The following table presents the distance to the site's neighbours and change in volume per atom of 12 point defects in crystals that contain tin, as calculated with PBEsol using VASP 6.6.1.

| crystal | crystal structure | defect | mean distance to neighbours (Å) | change in volume (%) |
|---|---|---|---|---|
| Sn | P6_3/mmc | 12.5% P | 2.6522 | −6.003 |
| SiGe2Sn | P-4m2 | 25% Ga | 2.4548 | −2.858 |
| CsRbSnI6 | F-43m | Ga-doped, cell of 36 atoms | 2.7748 | −1.863 |
| GeSn3Te4 | Cm | 6.25% As, +1.2% biaxial strain in the (10-10) plane | 2.9498 | −1.031 |
| Ag3Sn | Pmmn | 12.5% Sb | 2.9771 | 0.410 |
| SnO2 | rutile | 12.5% Au | 2.0687 | 0.666 |
| CuAg2Sn | Pm | 12.5% Au | 2.8936 | 1.087 |
| Si3Ge3Sn2 | P3m1 | 16.7% Al, −1.5% biaxial strain in the (0001) plane | 2.5197 | 1.240 |
| CaCu2SnSe4 | I-4 | Zn-doped, cell of 32 atoms | 2.4734 | 1.423 |
| SnSiO4 | P-42_1m | 12.5% N | 2.0690 | 1.697 |
| CuAuSn2 | P-3m1 | 25% Hg | 2.8596 | 2.241 |
| Si3Ge4Sn | Amm2 | 25% Sb, +2.4% biaxial strain in the (001) plane | 2.6809 | 3.993 |

The change in volume per atom ranges from −6.003 % for Sn with 12.5% P to 3.993 % for Si3Ge4Sn with 25% Sb. The distance to the site's neighbours does not follow the change in volume per atom in any recognizable way across the crystals listed.